# Calculated mean nearest-neighbour distance and surface energy of films that contain selenium

For 10 films that contain selenium, the mean nearest-neighbour distance and surface energy were calculated with PBEsol in the unnamed plane-wave code, and the results are collected in the table.

```
crystal          crystal structure    film  mean nearest-neighbour distance (Å)  surface energy (J/m²)
Pb2TeSe(110)                Pmc2_1   9.6 Å                                2.971                   0.20
Te11Se(001)                     C2  11.8 Å                                2.948                   0.41
SnSe(001)                rock salt  11.9 Å                                2.754                   0.21
Sb4Te5Se(010)                   Cm   8.5 Å                                2.749                   0.37
Cs2NbCuSe4(100)               Fddd   4.3 Å                                2.652                   0.87
HfSe2(001)                  P2_1/c  12.9 Å                                2.578                   0.72
HfTiSe4(010)                    Pc  12.9 Å                                2.558                   0.96
SnSeS(110)                    Imma   5.3 Å                                2.519                   0.33
MgCdSeS(11-20)                P3m1   4.2 Å                                2.430                   0.38
ZnSe(11-20)               wurtzite   4.0 Å                                2.361                   0.32
```

Among these crystals, the mean nearest-neighbour distance is largest for Pb2TeSe(110) and smallest for ZnSe(11-20), at 2.971 Å and 2.361 Å respectively. There is no obvious connection here between the mean nearest-neighbour distance and the surface energy.